The table below lists the lattice parameter c and bulk modulus of 8 crystals of space group P-4m2. All values were calculated with rev-vdW-DF2 using CP2K.

| crystal | c (Å) | bulk modulus (GPa) |
|---|---|---|
| SiC3 | 4.10 | 276.4 |
| GeC3 | 4.25 | 247.5 |
| SnC3 | 4.66 | 192.5 |
| GaInN2 | 4.85 | 144.3 |
| Si2GeC | 5.13 | 114.0 |
| Zn2SeS | 5.57 | 65.2 |
| Cd2SeS | 6.05 | 51.4 |
| Hg2SeS | 6.13 | 48.5 |

The highest bulk modulus in the table is found for SiC3 (276.4 GPa), and the lowest bulk modulus for Hg2SeS (48.5 GPa). The ordering of the crystals by the lattice parameter c is the exact inverse of their ordering by the bulk modulus.